### Computed volume per atom, elastic constant C11, bulk modulus and density of elemental crystals

The table below lists the volume per atom, elastic constant C11, bulk modulus and density of 10 elemental crystals, all calculated with rev-vdW-DF2 in CP2K.

<table>
<tr><th>crystal</th><th>structure</th><th>volume per atom (Å³)</th><th>C11 (GPa)</th><th>bulk modulus (GPa)</th><th>density (g/cm³)</th></tr>
<tr><td>Sn</td><td>diamond</td><td>37.237</td><td>52</td><td>33.31</td><td>5.294</td></tr>
<tr><td>Tl</td><td>bcc</td><td>30.514</td><td>35</td><td>30.48</td><td>11.122</td></tr>
<tr><td>Ge</td><td>diamond</td><td>24.089</td><td>98</td><td>56.65</td><td>5.007</td></tr>
<tr><td>Si</td><td>diamond</td><td>20.320</td><td>155</td><td>88.89</td><td>2.295</td></tr>
<tr><td>Nb</td><td>bcc</td><td>18.022</td><td>255</td><td>176.97</td><td>8.560</td></tr>
<tr><td>W</td><td>bcc</td><td>15.929</td><td>532</td><td>311.66</td><td>19.164</td></tr>
<tr><td>Pd</td><td>fcc</td><td>15.149</td><td>219</td><td>182.42</td><td>11.665</td></tr>
<tr><td>Re</td><td>fcc</td><td>14.786</td><td>575</td><td>378.71</td><td>20.912</td></tr>
<tr><td>Mn</td><td>fcc</td><td>10.688</td><td>392</td><td>286.72</td><td>8.535</td></tr>
<tr><td>C</td><td>diamond</td><td>5.717</td><td>1048</td><td>429.46</td><td>3.488</td></tr>
</table>

As a rule, though not a strict one, the crystals with a higher elastic constant C11 are also those with a higher bulk modulus. Nb does not fit this tendency: its elastic constant C11 is higher than that of Pd (255 GPa against 219 GPa), yet its bulk modulus is lower (176.97 GPa against 182.42 GPa).